We calculated the layer spacing and band gap of 16 sheets that contain hydrogen with PBE+D3(BJ). The calculations used VASP. The table gives the results.

| crystal | form | layer spacing (Å) | band gap (eV) |
|---|---|---|---|
| LiPH2O2 | 2 layers | 6.026 | 5.33 |
| ZrP2H2O6 | 2 layers | 5.468 | 4.32 |
| SrH4O3 | 2 layers | 5.875 | 4.09 |
| CaH2O2 | 4 layers | 4.781 | 3.71 |
| HC | 2 layers | 4.598 | 3.49 |
| MgH2O2 | 3 layers | 4.611 | 3.38 |
| H6CNF | 2 layers | 4.433 | 2.84 |
| Mg2H2O3 | 3 layers | 7.261 | 2.78 |
| CaCdH4O4 | 3 layers | 4.721 | 2.73 |
| ZrV2H2O6 | 2 layers | 5.653 | 2.66 |
| Mg4H2O5 | 2 layers | 11.916 | 2.64 |
| MgZnH4O4 | 3 layers | 4.595 | 2.54 |
| MgCdH4O4 | 2 layers | 4.619 | 2.46 |
| CdH2O2 | 4 layers | 4.616 | 1.80 |
| Ga3P3H2 | 2 layers | 10.704 | 0.54 |
| Li3AuH4O4 | 2 layers | 5.372 | 0.19 |

No clear trend connects the band gap with the layer spacing in this set.